## Results for point defects in crystals that contain phosphorus, outward shift of the neighbours and defect formation energy

For 8 point defects in crystals that contain phosphorus, the outward shift of the neighbours and defect formation energy were computed with r2SCAN in the unnamed plane-wave code. The table shows them.

```
crystal     crystal structure                                                      defect  mean outward shift of neighbours (Å)  defect formation energy (eV)
In5Sb2AsP2                 Cm                  Sb vacancy (site 1 of 2), cell of 29 atoms                                 −0.44                         2.379
ZrFe4P2              P4_2/mnm                                 P vacancy, cell of 27 atoms                                 −0.13                         3.324
AlGa5As3P3                 Pm                   P vacancy (site 1 of 3), cell of 23 atoms                                 −0.11                         3.498
WP2                      C2/m                                 W vacancy, cell of 35 atoms                                 −0.04                         1.553
In3AsP2                  P3m1  As-on-In antisite (next to 3 As and 1 P), cell of 24 atoms                                 −0.01                         2.102
TaNbP2                     Cm                   P vacancy (site 2 of 6), cell of 35 atoms                                  0.02                         4.464
MoPBr                       –                   P-on-Br antisite, sheet, cell of 36 atoms                                  0.07                         0.100
Al2In2PN3                  Cm                          Al-on-P antisite, cell of 32 atoms                                  0.11                         4.542
```

The Al-on-P antisite in Al2In2PN3 has the highest defect formation energy in the table (4.542 eV). The lowest defect formation energy belongs to the P-on-Br antisite in MoPBr (0.100 eV). Sorting by outward shift of the neighbours does not sort the defect formation energy in any recognizable way. All defects here are neutral. Their energies refer to atoms exchanged with the pure elements.